## Density of states near the Fermi level, change in volume per atom and distance to the site's neighbours for a set of point defects in crystals that contain silicon

This table lists the density of states near the Fermi level, change in volume per atom and distance to the site's neighbours of 16 point defects in crystals that contain silicon, which I calculated with LDA in CP2K 2026.2.

```
crystal	crystal structure	defect	DOS within 0.4 eV of the Fermi level (states/eV per atom)	change in volume (%)	mean distance to neighbours (Å)
Si4GeSn3	P-43m	C-doped, cell of 32 atoms	0.1	-3.949	1.9909
Si3Ge3Sn2	R3m	8.33% Ga	0.1	-0.083	2.4833
Si4Ge3C	R3m	6.25% In	0.1	1.858	2.4819
Si5C	P-6m2	3.33% B	0.1	-3.024	1.6646
Si2GeC	Cm	8.33% Ga	0.1	0.537	2.0628
SiGe3Sn2	P3m1	Al-doped, cell of 24 atoms	0.1	-1.616	2.4306
Si4GeC3	Pmm2	16.7% N	0.1	0.203	1.9644
Si3GeC2	I-4m2	As-doped, cell of 30 atoms	0.2	0.578	2.2980
SiSn2C	P-4m2	Ga-doped, cell of 32 atoms	0.2	-1.503	2.2437
Si3C	P3m1	25% P	0.2	9.219	2.3379
Si3Ge2C	I-4m2	25% Sb	0.2	4.358	2.4964
CoNiSi4	R-3m	25% Ge	0.2	4.113	2.3380
CoNi3Si8	Pm-3m	12.5% As	0.3	3.743	2.3774
NiSi2	fluorite	25% Cu	0.3	3.588	2.3722
NiSi	P2_13	25% Sn	0.4	11.746	2.5487
TiVSiGe	Pmm2	25% In	0.8	3.968	2.7880
```

On the whole, a larger change in volume per atom goes with a higher density of states near the Fermi level in this table. This does not hold for Si4Ge3C with 6.25% In and Ga-doped SiSn2C: Si4Ge3C with 6.25% In has the larger change in volume per atom of the two, 1.858 % against −1.503 %, and still the lower density of states near the Fermi level, 0.1 states/eV per atom against 0.2 states/eV per atom. I find the largest change in volume per atom for NiSi with 25% Sn (11.746 %) and the smallest change in volume per atom for C-doped Si4GeSn3 (−3.949 %).